Films with (110) faces that contain germanium: surface energy, density of states near the Fermi level and work function

The table below lists the surface energy, density of states near the Fermi level and work function of 16 films with (110) faces that contain germanium, all calculated with PBE in VASP.

```
crystal           crystal structure    film  surface energy (J/m²)  DOS within 0.2 eV of the Fermi level (states/eV per atom)  work function (eV)
YGe(110)                       Cmcm  12.0 Å                  1.491                                                       0.66                2.48
LiGe(110)                    I4_1/a   3.5 Å                  0.534                                                       0.31                3.50
YPdGe(110)             half-Heusler   6.8 Å                  1.075                                                       0.70                3.52
ScTaGe4(110)                   F222   4.5 Å                  0.988                                                       0.49                4.12
Ti3CoPd2Ge3(110)               Amm2   7.1 Å                  1.808                                                       0.73                4.14
MoGe2(110)                   I4/mmm   9.4 Å                  1.630                                                       0.66                4.26
ZrTiSi2Ge2(110)                F222   4.4 Å                  1.148                                                       0.53                4.27
WMoSi3Ge(110)                  P4mm   9.2 Å                  2.015                                                       0.52                4.30
WSiGe(110)                     I4mm   9.3 Å                  1.916                                                       0.62                4.37
WMoSi2Ge2(110)                 P4mm   4.6 Å                  1.796                                                       0.79                4.54
GePb(110)               zinc blende   6.8 Å                  0.451                                                       0.43                4.55
NiPtGe2(110)                 Pmc2_1  12.4 Å                  0.984                                                       0.33                4.65
Ni2SiGe(110)                   Pmm2  11.4 Å                  0.716                                                       0.26                4.65
CoGe(110)                      C2/m  10.7 Å                  1.498                                                       0.81                4.69
CoNiSiGe(110)                  Pmm2   4.5 Å                  1.039                                                       0.89                4.79
NiSiGe(110)            half-Heusler   5.9 Å                  0.985                                                       0.56                4.82
```

As for the work function, the two ends of the range are marked by NiSiGe(110) with 4.82 eV and by YGe(110) with 2.48 eV. A plot of the surface energy against the work function would show the points scattered without a clear trend. If we split the table into the 4 crystals that contain nickel and the remaining ones, the mean work function is 4.73 eV for the first group and 4.06 eV for the second. Although the work function of WMoSi2Ge2(110) (4.54 eV) is close to that of GePb(110) (4.55 eV), the surface energy is 1.796 J/m² for WMoSi2Ge2(110) and 0.451 J/m² for GePb(110).